# The degree of spin polarisation near the Fermi level and Fermi velocity of some crystals with the Heusler structure

For 10 crystals with the Heusler structure, we worked out the degree of spin polarisation near the Fermi level and Fermi velocity. The method was PBE, and the program was SIESTA. The table shows the values. The crystal structures were relaxed with PBEsol before these calculations. The column with the mean atomic mass needs no calculation. The formula is enough to find it.

<table>
<tr><th>crystal</th><th>mean atomic mass (u)</th><th>degree of spin polarisation (%)</th><th>mean Fermi velocity (×10⁵ m/s)</th></tr>
<tr><td>Ni2MoSn</td><td>83.0</td><td>37</td><td>2.33</td></tr>
<tr><td>MnNi2Hg</td><td>93.2</td><td>39</td><td>4.40</td></tr>
<tr><td>MnW2Si</td><td>112.7</td><td>40</td><td>3.71</td></tr>
<tr><td>Co2NiGe</td><td>62.3</td><td>57</td><td>2.39</td></tr>
<tr><td>CoNi2Rh</td><td>69.8</td><td>65</td><td>1.79</td></tr>
<tr><td>Fe2CoRh</td><td>68.4</td><td>71</td><td>3.03</td></tr>
<tr><td>Mn2CoRh</td><td>67.9</td><td>81</td><td>3.37</td></tr>
<tr><td>CrAlFe2</td><td>47.7</td><td>90</td><td>1.27</td></tr>
<tr><td>MnRu2Si</td><td>71.3</td><td>95</td><td>3.05</td></tr>
<tr><td>MnCo2Si</td><td>50.2</td><td>100</td><td>5.27</td></tr>
</table>

The mean atomic mass and the degree of spin polarisation near the Fermi level tend to move in opposite directions. A crystal with a higher mean atomic mass usually has a lower degree of spin polarisation near the Fermi level. MnRu2Si and Co2NiGe go against this trend. The mean atomic mass of MnRu2Si is higher (71.3 u against 62.3 u). But its degree of spin polarisation near the Fermi level is higher (95 % against 57 %).